Below, mean nearest-neighbour distance, minimum optical phonon frequency, density and maximum zone-centre phonon frequency without LO shift for 9 crystals that contain selenium. All of it was calculated in LAMMPS 22 Jul 2025 at the Stillinger-Weber level.

```
crystal,mean nearest-neighbour distance (Å),min. optical phonon at Γ (cm⁻¹),density (g/cm³),"max. phonon at Γ, no LO shift (cm⁻¹)"
Zn6TeSe3S2 (Cm),2.418,71.9,4.98,436.62
Zn4Te3Se (I-42m),2.538,89.3,5.59,305.19
Zn2Cd2TeSe3 (Pmm2),2.537,65.2,5.63,308.23
Zn2CdHgSe4 (P3m1),2.507,41.2,6.26,321.24
Zn3CdHg2Se6 (Cm),2.506,44.8,6.49,322.22
Hg7Se2S5 (R3m),2.551,21.5,7.88,345.13
Hg2SeS (Pmc2_1),2.562,47.7,8.00,341.58
Hg4Te3Se (P3m1),2.733,26.5,8.14,202.33
Hg5Se4S (R3m),2.602,26.5,8.16,334.62
```

Looking at density, the range runs from 4.98 g/cm³ for Zn6TeSe3S2 up to 8.16 g/cm³ for Hg5Se4S. Crystals with a higher density tend to have a larger mean nearest-neighbour distance as well, though not in every case.

Zn3CdHg2Se6 breaks this: its density is higher than that of Zn4Te3Se, 6.49 g/cm³ against 5.59 g/cm³, yet its mean nearest-neighbour distance is smaller, 2.506 Å against 2.538 Å. Averaged over the 5 crystals that contain zinc, the density is 5.79 g/cm³, against 8.04 g/cm³ for the rest.